**Elastic constant C44, density of states near the Fermi level, density and Poisson's ratio of crystals that contain palladium: calculated values**

Calculated values of the elastic constant C44, density of states near the Fermi level, density and Poisson's ratio are reported here for 15 crystals that contain palladium. All calculations were carried out in VASP at the PBEsol level.

| crystal | structure | C44 (GPa) | DOS within 0.2 eV of the Fermi level (states/eV per atom) | density (g/cm³) | Poisson's ratio |
|---|---|---|---|---|---|
| TaPdSi | P-62m | 131.48 | 0.789 | 11.79 | 0.30 |
| Ni2Pd | P-3m1 | 82.05 | 1.669 | 10.33 | 0.32 |
| PdMo3 | Cu3Au type | 166.62 | 0.827 | 10.91 | 0.32 |
| NiPd2Sn | P4/mmm | 84.47 | 0.468 | 11.02 | 0.32 |
| InAuPd2 | P4/mmm | 85.00 | 0.179 | 13.41 | 0.34 |
| PdRu | P-3m1 | 60.01 | 1.326 | 12.37 | 0.34 |
| LuPd2Si2 | I4/mmm | 65.60 | 0.500 | 9.07 | 0.34 |
| LiPd7 | Fm-3m | 81.84 | 1.472 | 10.98 | 0.35 |
| LiMgPdSb | F-43m | 59.73 | 0.136 | 6.36 | 0.35 |
| MgAgPdSn | F-43m | 56.30 | 0.259 | 8.48 | 0.38 |
| Ti3Pd5 | P4/mmm | 66.58 | 0.670 | 9.34 | 0.39 |
| AuPdSn | I4/mmm | 17.51 | 0.452 | 12.63 | 0.40 |
| Pd3Si2 | P-3m1 | 27.94 | 0.495 | 8.43 | 0.41 |
| PdPtTe2 | P-3m1 | 18.81 | 0.514 | 10.89 | 0.42 |
| AuPd2Bi | Heusler | 48.75 | 0.370 | 14.50 | 0.42 |

A tendency is seen for the Poisson's ratio to fall as the elastic constant C44 rises: a higher elastic constant C44 mostly goes with a lower Poisson's ratio. Against the trend, a higher elastic constant C44 is found for LiPd7 than for PdRu (81.84 GPa and 60.01 GPa), whereas the Poisson's ratio of LiPd7 is higher: 0.35, compared with 0.34.